Using VASP 6.6.1 with PBEsol+SOC, we calculated the density and mean nearest-neighbour distance of 8 crystals of two elements. The table summarizes the values.

```
crystal           density (g/cm³)  mean nearest-neighbour distance (Å)
ZrC (rock salt)              6.73                               2.3354
TaC (rock salt)             14.60                               2.2223
LaN (rock salt)              7.03                               2.6234
MgS (wurtzite)               2.08                               2.4444
GeTe (rock salt)             6.43                               2.9574
PtGe (NiAs type)            13.14                               2.5802
HfSe2 (P4_2/nmc)             8.14                               2.6455
InBi2 (P6/mmm)               9.67                               3.2776
```

Knowing the mean nearest-neighbour distance of a crystal in this table says little about its density. The largest mean nearest-neighbour distance in the table belongs to InBi2 (3.2776 Å), and the smallest belongs to TaC (2.2223 Å).